Crystals of space group R-3m that contain fluorine: effective electron mass, band gap and density

Consider 10 crystals of space group R-3m that contain fluorine. For each of them, effective electron mass, band gap and density were calculated with PBE, using VASP, and the results are collected in the table.

```
crystal     electron mass (mₑ)  band gap (eV)  density (g/cm³)
Na4PdPtF12                2.63          1.558             4.00
Li4AgF5                   1.63          2.219             3.99
NaLiBi2F12                1.07          2.534             3.73
BaCaCl2F2                 1.01          3.225             3.18
BaPbBr2F2                 0.89          2.781             4.96
BaMgCl2F2                 0.87          2.621             3.25
ScCuF4                    0.63          0.686             4.16
LiGaF4                    0.59          4.327             4.01
BaCdF4                    0.55          3.676             5.26
SrCaF4                    0.54          6.755             3.67
```

- As a rule, though not without exceptions, a larger band gap goes with a smaller effective electron mass in this table.
- Against the tendency, NaLiBi2F12 combines a larger band gap than ScCuF4 (2.534 eV against 0.686 eV) with an effective electron mass that is larger (1.07 mₑ against 0.63 mₑ).
- At the top of the range stands Na4PdPtF12, with an effective electron mass of 2.63 mₑ. At the bottom stands SrCaF4, with 0.54 mₑ.

Measured band gaps are usually larger than those calculated with PBE. Since PBE usually gives volumes slightly above the measured ones, its densities are slightly too low. Whether every one of these crystals can actually be made is not shown by such calculations. Some exist only on paper.